Listed below are the effective electron mass and formation energy of 15 crystals of space group Cm, as obtained from calculations at the PW91 level with SIESTA 5.4.2. It should be added that the mean atomic mass follows from the formula alone and is not an outcome of the calculations.

\begin{tabular}{lrrr}
\hline
crystal & electron mass (mₑ) & formation energy (eV/atom) & mean atomic mass (u) \\
\hline
Ga4As3P & 0.028 & -0.376 & 66.8 \\
Zn3CdO4 & 0.098 & -1.367 & 46.6 \\
Al4Ga2As5P & 0.151 & -0.498 & 54.4 \\
AlInO3 & 0.244 & -2.171 & 38.0 \\
Mg3CdO4 & 0.273 & -2.268 & 31.2 \\
Al2GaInO6 & 0.283 & -2.325 & 33.5 \\
ScGa3O6 & 0.289 & -2.301 & 35.0 \\
ScAlIn2O6 & 0.290 & -2.329 & 39.8 \\
CdSn3O4 & 0.437 & -1.060 & 66.6 \\
Rb2K2Se3S3 & 0.530 & -0.920 & 58.2 \\
Li4SiGeO6 & 0.584 & -2.229 & 18.7 \\
Cs2Rb2Se3S3 & 0.631 & -0.983 & 77.0 \\
BaPb3S2O10 & 0.800 & -1.580 & 61.4 \\
BaPbSO5 & 0.800 & -1.843 & 57.1 \\
Ba3PbS2O10 & 1.348 & -2.102 & 52.7 \\
\hline
\end{tabular}

The largest effective electron mass in the table belongs to Ba3PbS2O10, with 1.348 mₑ. At the other end of the range lies Ga4As3P, with 0.028 mₑ. For the crystals listed, mean atomic mass and effective electron mass appear to be unrelated, at least in any clear way. Averaged over the 3 crystals that contain barium, the effective electron mass is 0.983 mₑ. The remaining crystals average 0.320 mₑ.